# Minimum direct gap and effective hole mass for a set of crystals that contain germanium

For 8 crystals that contain germanium, I calculated the minimum direct gap and effective hole mass with LDA in CP2K. The results are in the table below. For the structures themselves, I relied on an earlier relaxation with rVV10.

| crystal | structure | minimum direct gap (eV) | hole mass (mₑ) |
|---|---|---|---|
| GeSe | Pnma | 0.9 | 0.40 |
| ScGe2SbS5 | P3m1 | 0.8 | 1.35 |
| GeBi3SbTe7 | P3m1 | 0.3 | 0.07 |
| GeSn3O4 | P4mm | 1.5 | 1.78 |
| Ga2Ge2O5 | P-3m1 | 0.7 | 0.98 |
| GePbO2 | P4/nmm | 1.5 | 1.78 |
| ScGe2SbTe5 | P3m1 | 0.4 | 0.15 |
| ScGe2SbSe5 | P3m1 | 0.6 | 0.69 |

There is a general tendency for the minimum direct gap to be larger where the effective hole mass is larger. An exception can be seen in Ga2Ge2O5, whose effective hole mass (0.98 mₑ) is larger than that of GeSe (0.40 mₑ), while its minimum direct gap (0.7 eV) is smaller than that of GeSe (0.9 eV).

The series ScGe2SbS5 1.35 mₑ, ScGe2SbSe5 0.69 mₑ, ScGe2SbTe5 0.15 mₑ varies a single element down its group, and the effective hole mass drops with each step. Averaged over the 3 crystals that contain oxygen, the effective hole mass is 1.51 mₑ. For the remaining crystals it is 0.53 mₑ.